### Calculated band gap and formation energy of crystals of space group P2_1

For 7 crystals of space group P2_1, the band gap and formation energy were calculated with rev-vdW-DF2, using Quantum ESPRESSO 7.5, and are listed below. The calculations do not determine the mean atomic mass, which the formula gives.

| crystal | mean atomic mass (u) | band gap (eV) | formation energy (eV/atom) |
|---|---|---|---|
| Ge4Se3S | 69.9 | 0.8 | -0.2709 |
| GaAsP2S6 | 39.9 | 0.9 | -0.2814 |
| PdPtSe3S | 95.1 | 0.3 | -0.2712 |
| GaAsP2Se6 | 68.0 | 0.6 | -0.0809 |
| Pd2TeSe3 | 96.2 | 0.0 | -0.2452 |
| Pd2Se3S | 80.3 | 0.0 | -0.2755 |
| GaAsP2Te6 | 97.2 | 0.2 | 0.1039 |

As a tendency, the crystals with the higher mean atomic masses have the smaller band gaps. GaAsP2Te6 and Pd2Se3S depart from this tendency. The mean atomic mass of GaAsP2Te6 is higher (97.2 u against 80.3 u), but its band gap is larger (0.2 eV against 0.0 eV). The calculations say nothing about whether every crystal here can be made. Some have so far existed only on paper.